Comparing band gaps across crystals that contain lithium

Here we have calculated the band gaps for 9 crystals that contain lithium, using LDA+U as the method and GPAW 26.7.0 as the program, and collected the results in a table. The geometry of each crystal was taken from a previous relaxation, which used r2SCAN as its method. One column needs no calculation at all: the mean atomic mass comes straight from the formula of each crystal.

```
crystal     structure  mean atomic mass (u)  band gap (eV)
Li2VMoO4         C2/m                    28            0.0
Li2Mn3GaO8       R-3m                    27            0.0
Li4V2WMoO8        P-1                    34            0.0
Li2VWO4           P-1                    39            0.0
LiAlO2           P3m1                    16            2.1
LiYTi2O6       Pmn2_1                    29            2.8
Li2NbBiO6       Fm-3m                    41            1.1
Li2NbVO6        Fm-3m                    25            0.8
Li2TaNbO6       Fm-3m                    38            1.9
```

If we separate the crystals that contain vanadium from the others, we find a mean band gap of 0.2 eV for these 4 and 1.6 eV for the remaining ones. Sorting the table by band gap leaves the values of mean atomic mass in no recognisable order, so the two appear unrelated in this set. It is worth remembering that such calculations say nothing about whether each of these crystals can be produced, and a few of them exist only on paper.